Table of transverse speed of sound, mean nearest-neighbour distance and minimum direct gap for crystals that contain oxygen

Transverse speed of sound, mean nearest-neighbour distance and minimum direct gap were calculated for 7 crystals that contain oxygen with HSE06 in VASP and are collected below. Note on mean atomic mass: derived from the formula only.

| crystal | transverse speed of sound (km/s) | mean atomic mass (u) | mean nearest-neighbour distance (Å) | minimum direct gap (eV) |
|---|---|---|---|---|
| Ta2O5 (C2/m) | 2.15 | 63.1 | 1.870 | 4.890 |
| NbAlPb2O6 (Fm-3m) | 3.36 | 63.0 | 2.103 | 3.760 |
| KTaO3 (Cmmm) | 3.22 | 53.6 | 2.131 | 4.246 |
| KTaO3 (R-3) | 2.50 | 53.6 | 2.080 | 6.251 |
| Ba2ZrTiO6 (P4mm) | 3.98 | 51.0 | 2.135 | 4.025 |
| NaTaO3 (cubic perovskite) | 4.27 | 50.4 | 2.134 | 4.483 |
| TiO2 (Fd-3m) | 3.22 | 26.6 | 1.801 | 4.984 |

NaTaO3 has the highest transverse speed of sound in the table, 4.27 km/s. Ta2O5 has the lowest, 2.15 km/s. Crystals with a larger mean nearest-neighbour distance mostly have a higher transverse speed of sound as well. Exception: KTaO3 (R-3) has the larger mean nearest-neighbour distance (2.080 Å vs 1.801 Å for TiO2), but its transverse speed of sound is lower (2.50 km/s vs 3.22 km/s).